**Calculated elastic constant C12 and density for a set of crystals that contain cadmium**

Below are r2SCAN values of elastic constant C12 and density for 6 crystals that contain cadmium, obtained with VASP.

| crystal | structure | C12 (GPa) | density (g/cm³) |
|---|---|---|---|
| Cd2GeO4 | I-42d | 82 | 5.913 |
| Cd3SnO | Pm-3m | 67 | 7.721 |
| CdGeN2 | R-3m | 50 | 5.392 |
| AlCdAsSe | R3m | 41 | 4.793 |
| AlCd2AgTe4 | I-42m | 36 | 5.485 |
| MgCd2Te3 | P6_3mc | 33 | 5.030 |

The density ranges from 4.793 g/cm³ for AlCdAsSe to 7.721 g/cm³ for Cd3SnO. Where the elastic constant C12 is higher, the density is usually higher too. Cd2GeO4 and Cd3SnO run against this trend. The elastic constant C12 of Cd2GeO4 is higher (82 GPa against 67 GPa), but its density is lower (5.913 g/cm³ against 7.721 g/cm³).